The distance to the site's neighbours and change in volume per atom shown below were not measured but calculated, with PBE in VASP, for 6 point defects in crystals that contain aluminium.

```
crystal     crystal structure                      defect  mean distance to neighbours (Å)  change in volume (%)
ZnAlInO4                  R3m  Sn-doped, cell of 28 atoms                           2.0805                   4.8
Sc2AlIn2N5               Imm2                       20% O                           2.3658                   4.0
Al2GaBAs4                  Pm  Ge-doped, cell of 32 atoms                           2.5814                   3.4
GaAlAs2                    Cm  Sn-doped, cell of 24 atoms                           2.6678                   3.3
TaAl3              Cu3Au type  Au-doped, cell of 32 atoms                           2.8494                   0.2
Al4Sb2AsP                  Pm  Si-doped, cell of 32 atoms                           2.4554                  -1.8
```

- There is a clear inverse trend between the change in volume per atom and the distance to the site's neighbours. On the whole, the crystals with a larger change in volume per atom show a smaller distance to the site's neighbours.
- Not every pair follows the trend, however. Sn-doped GaAlAs2 has a larger change in volume per atom than Si-doped Al4Sb2AsP, with 3.3 % compared with -1.8 %, but its distance to the site's neighbours of 2.6678 Å is larger than the 2.4554 Å of Si-doped Al4Sb2AsP.
- If we sort the table by change in volume per atom, Sn-doped ZnAlInO4 comes out on top with 4.8 %, and Si-doped Al4Sb2AsP sits at the bottom with -1.8 %.